Crystals that contain oxygen: volume per atom, density and band gap

Here are 8 crystals that contain oxygen with their volume per atom, density and band gap. The values were calculated with SCAN, using VASP. Only the mean atomic mass is not a calculated value here. It is taken from the formula of each crystal.

| crystal | structure | volume per atom (Å³) | density (g/cm³) | band gap (eV) | mean atomic mass (u) |
|---|---|---|---|---|---|
| MoO2 | rutile | 11.41 | 6.207 | 0.0 | 42.6 |
| TaNbO4 | P2_1/c | 11.85 | 7.890 | 0.0 | 56.3 |
| ZnCdO2 | P3m1 | 13.94 | 6.249 | 0.3 | 52.4 |
| GaInO3 | R3m | 12.08 | 6.393 | 0.9 | 46.5 |
| SiO2 | fluorite | 7.70 | 4.320 | 2.6 | 20.0 |
| Mg3ZnO4 | Pm-3m | 9.32 | 4.506 | 3.0 | 25.3 |
| LaClO | P4/nmm | 19.46 | 5.414 | 4.6 | 63.5 |
| SiO2 | P4_2/mnm | 7.77 | 4.282 | 6.5 | 20.0 |

As a rough guide, the crystals whose band gap is larger are mostly the ones whose density is lower. The tendency does not hold for GaInO3 and MoO2. Although GaInO3 has a larger band gap (0.9 eV against 0.0 eV), its density (6.393 g/cm³) is higher than that of MoO2 (6.207 g/cm³). Likewise, LaClO has a larger band gap than SiO2 (fluorite) (4.6 eV and 2.6 eV), but the density of LaClO is higher than that of SiO2 (fluorite), with 5.414 g/cm³ against 4.320 g/cm³.